# Calculated bulk modulus and maximum zone-centre phonon frequency without LO shift of crystals that contain strontium

The following table gathers 8 crystals that contain strontium, together with their bulk modulus and maximum zone-centre phonon frequency without LO shift as calculated at the PBEsol level in the unnamed code.

<table>
<tr><th>crystal</th><th>structure</th><th>bulk modulus (GPa)</th><th>max. phonon at Γ, no LO shift (cm⁻¹)</th></tr>
<tr><td>SrCa2As2</td><td>P-3m1</td><td>39</td><td>215.83</td></tr>
<tr><td>SrNiCl6</td><td>R-3m</td><td>18</td><td>338.33</td></tr>
<tr><td>SrCa4O5</td><td>C2/m</td><td>109</td><td>465.92</td></tr>
<tr><td>SrPt2Si</td><td>P6_222</td><td>124</td><td>469.92</td></tr>
<tr><td>SrCuSeO</td><td>Cmcm</td><td>51</td><td>524.45</td></tr>
<tr><td>Sr2AlO4</td><td>I4/mmm</td><td>122</td><td>646.26</td></tr>
<tr><td>BaSrHf2O6</td><td>Amm2</td><td>157</td><td>775.31</td></tr>
<tr><td>Sr4TaRhO8</td><td>C2/m</td><td>139</td><td>851.05</td></tr>
</table>

There is a general tendency in the table for the bulk modulus to increase as the maximum zone-centre phonon frequency without LO shift increases. Contrary to this tendency, SrNiCl6 has a higher maximum zone-centre phonon frequency without LO shift than SrCa2As2 (338.33 cm⁻¹ against 215.83 cm⁻¹), while its bulk modulus is lower (18 GPa against 39 GPa).

If we split the table into the 5 crystals that contain oxygen and the remaining ones, the mean maximum zone-centre phonon frequency without LO shift is 652.60 cm⁻¹ for the first group and 341.36 cm⁻¹ for the second. The maximum zone-centre phonon frequency without LO shift is highest for Sr4TaRhO8, at 851.05 cm⁻¹, and lowest for SrCa2As2, at 215.83 cm⁻¹.